We calculate the volume per atom and density of 11 crystals that contain lutetium. We use PBEsol and run the calculations in GPAW. The table below shows the results. The mean atomic mass is not a calculated result. It follows from the formula alone.

| crystal | structure | volume per atom (Å³) | mean atomic mass (u) | density (g/cm³) |
|---|---|---|---|---|
| LuAu2B2C | I4/mmm | 13.462 | 100.42 | 12.387 |
| LuYZnOs | F-43m | 19.392 | 129.87 | 11.121 |
| LuFe2 | cubic Laves | 14.468 | 95.55 | 10.967 |
| Lu4CdNi | F-43m | 22.665 | 145.16 | 10.635 |
| Lu4PdGe8 | Pmm2 | 19.036 | 106.72 | 9.309 |
| LuBi2BrO4 | P4/mmm | 16.677 | 92.10 | 9.171 |
| LuVO3 | cubic perovskite | 10.673 | 54.78 | 8.523 |
| KLuF4 | R-3m | 15.236 | 48.34 | 5.269 |
| LuNbS4 | I4_1/a | 21.235 | 66.02 | 5.162 |
| LuTi2S4I | P4/mmm | 24.250 | 65.73 | 4.501 |
| LuMg3 | Cu3Au type | 23.712 | 61.97 | 4.340 |

The density of LuAu2B2C is 12.387 g/cm³. This is the highest value here. The lowest value belongs to LuMg3, at 4.340 g/cm³. The mean atomic mass and the density tend to rise together. A higher mean atomic mass usually goes with a higher density. LuAu2B2C has a mean atomic mass of 100.42 u and a density of 12.387 g/cm³. Lu4CdNi has a higher mean atomic mass, 145.16 u. Its density, 10.635 g/cm³, is nonetheless lower. This pair goes against the trend. Why is Lu4CdNi less dense than LuAu2B2C when its atoms are heavier? The volume per atom of Lu4CdNi is 22.665 Å³, while that of LuAu2B2C is 13.462 Å³. Since density is mass divided by volume per atom, this larger volume outweighs the larger mass.